## A table of maximum shift of a host atom, defect formation energy and outward shift of the neighbours for point defects in crystals that contain nickel

For 10 point defects in crystals that contain nickel, the maximum shift of a host atom, defect formation energy and outward shift of the neighbours were calculated with PBE. The calculations were done in the unnamed code. The table shows the results.

```
crystal	crystal structure	defect	max. shift of a host atom (Å)	defect formation energy (eV)	mean outward shift of neighbours (Å)
MnNi6Se8	Fm-3m	Se vacancy (5-fold site), cell of 29 atoms	0.446	1.36	0.19
Ti2CoNiSi8	Cmmm	Ni-on-Si antisite (next to 2 Co, 4 Si and 2 Ti), cell of 24 atoms	0.044	0.82	-0.01
Ni5Pt3Si8	Cm	Si-on-Ni antisite (site 2 of 4), cell of 32 atoms	0.273	2.47	0.07
Al5NiPt2Ru2	P4mm	Pt vacancy (next to 8 Al, 5 Pt and 1 Ru), cell of 39 atoms	0.098	1.71	-0.04
TiAlNi2	Heusler	Ti vacancy, cell of 31 atoms	0.045	2.64	0.03
NiSbO3	R3	Sb vacancy (site 1 of 2), cell of 39 atoms	0.366	2.12	0.26
NiMoP2	P6_3/mmc	P-on-Mo antisite, cell of 32 atoms	0.097	3.59	-0.04
NiPd2IrGe2	P2_1/m	Ni-on-Ge antisite (next to 3 Ir, 1 Ni and 5 Pd), cell of 24 atoms	0.257	2.07	-0.01
Co2NiSi6	I4/mmm	Si-on-Co antisite, cell of 45 atoms	0.156	2.91	0.14
NiAu	R-3m	Ni vacancy, cell of 31 atoms	0.162	0.82	0.03
```

- The outward shift of the neighbours and the maximum shift of a host atom seem to rise together. There may be exceptions to this.
- The trend does not hold for the Ni-on-Si antisite in Ti2CoNiSi8 and the Pt vacancy in Al5NiPt2Ru2. The Ni-on-Si antisite in Ti2CoNiSi8 has an outward shift of the neighbours of −0.01 Å, while the Pt vacancy in Al5NiPt2Ru2 has −0.04 Å. However, the Ni-on-Si antisite in Ti2CoNiSi8 has a maximum shift of a host atom of 0.044 Å, which is smaller than the 0.098 Å of the Pt vacancy in Al5NiPt2Ru2.
- The Ti vacancy in TiAlNi2 and the Ni-on-Ge antisite in NiPd2IrGe2 also do not follow the tendency. Of the two, the Ti vacancy in TiAlNi2 has the larger outward shift of the neighbours, 0.03 Å compared with −0.01 Å. Its maximum shift of a host atom, however, is smaller. It is 0.045 Å for the Ti vacancy in TiAlNi2 and 0.257 Å for the Ni-on-Ge antisite in NiPd2IrGe2.